The table lists the lattice parameter c and maximum zone-centre phonon frequency without LO shift of 13 crystals of the NiAs type, calculated with MACE-MPA-0 in MACE. The mean atomic mass follows from the chemical formula alone.

```
crystal  c (Å)  mean atomic mass (u)  max. phonon at Γ, no LO shift (cm⁻¹)
CoB      3.648                    35                                736.17
NiAs     4.962                    67                                276.25
FeAs     5.031                    65                                236.22
CuSn     5.087                    91                                198.38
NiSn     5.136                    89                                233.01
FeS      5.229                    44                                272.62
PdS      5.581                    69                                199.85
RhTe     5.692                   115                                155.58
TiS      6.416                    40                                339.75
NbS      6.704                    62                                381.75
ZrS      6.976                    62                                332.30
ZrTe     7.672                   109                                201.75
CoRu     8.317                    80                                213.75
```

The highest maximum zone-centre phonon frequency without LO shift in the table belongs to CoB, at 736.17 cm⁻¹, and the lowest to RhTe, at 155.58 cm⁻¹. In general, the maximum zone-centre phonon frequency without LO shift is lower where the mean atomic mass is higher. Compared with PdS, NiSn goes against the tendency. Its mean atomic mass is higher (89 u against 69 u), but its maximum zone-centre phonon frequency without LO shift is higher (233.01 cm⁻¹ against 199.85 cm⁻¹).